## A table of computed electron affinity, ionisation energy and band gap for films with (0001) faces

We report the electron affinity, ionisation energy and band gap of 7 films with (0001) faces. All values were computed with PBE+D3(BJ) in VASP. The geometries come from an earlier relaxation with PBE.

<table>
<tr><th>crystal</th><th>crystal structure</th><th>film</th><th>electron affinity (eV)</th><th>ionisation energy (eV)</th><th>band gap (eV)</th></tr>
<tr><td>GeO2(0001)</td><td>P3_121</td><td>11.5 Å</td><td>5.04</td><td>8.31</td><td>3.27</td></tr>
<tr><td>Al2O3(0001)</td><td>R-3c</td><td>4.4 Å</td><td>2.26</td><td>5.56</td><td>3.30</td></tr>
<tr><td>Ga2O3(0001)</td><td>R-3c</td><td>9.1 Å</td><td>4.23</td><td>6.85</td><td>2.62</td></tr>
<tr><td>Ge3N4(0001)</td><td>P6_3/m</td><td>6.2 Å</td><td>5.11</td><td>6.18</td><td>1.08</td></tr>
<tr><td>SiO2(0001)</td><td>P3_221</td><td>7.4 Å</td><td>5.02</td><td>8.45</td><td>3.42</td></tr>
<tr><td>InCu3O2(0001)</td><td>R-3m</td><td>6.5 Å</td><td>3.80</td><td>4.72</td><td>0.92</td></tr>
<tr><td>Na3P(0001)</td><td>P6_3/mmc</td><td>4.4 Å</td><td>2.15</td><td>2.60</td><td>0.45</td></tr>
</table>

Ge3N4(0001) has the largest electron affinity in the table, at 5.11 eV. Na3P(0001) has the smallest, at 2.15 eV. We observe a positive trend between the ionisation energy and the electron affinity. Exceptions may occur. Compare SiO2(0001) with Ge3N4(0001). The ionisation energy is higher for SiO2(0001) (8.45 eV against 6.18 eV). The electron affinity is smaller for SiO2(0001) (5.02 eV against 5.11 eV).